### Results for crystals of space group Cmme that contain oxygen: lattice parameters a

Runs with MACE-MPA-0 in MACE give the lattice parameters a of 14 crystals of space group Cmme that contain oxygen shown below. Mean atomic masses come from the chemical formulas, not from the calculations.

| crystal | a (Å) | mean atomic mass (u) |
|---|---|---|
| InAuO | 6.48 | 109 |
| Pb2ClOF | 5.93 | 97 |
| NdBrO | 5.83 | 80 |
| InAgO | 6.29 | 80 |
| NaAuO | 7.20 | 79 |
| InAg3O2 | 6.38 | 78 |
| InCuO | 6.04 | 65 |
| CuAgO | 5.93 | 62 |
| InCu3O2 | 5.93 | 56 |
| Y3TaO7 | 7.41 | 51 |
| CaAgO2 | 6.94 | 45 |
| MgCuO2 | 6.12 | 30 |
| LiCuO | 5.86 | 29 |
| Mg3CO | 7.44 | 20 |

The lattice parameter a ranges from 5.83 Å for NdBrO to 7.44 Å for Mg3CO. No clear trend links lattice parameter a to mean atomic mass in this table. The 5 crystals that contain copper have a mean lattice parameter a of 5.98 Å, the rest 6.66 Å.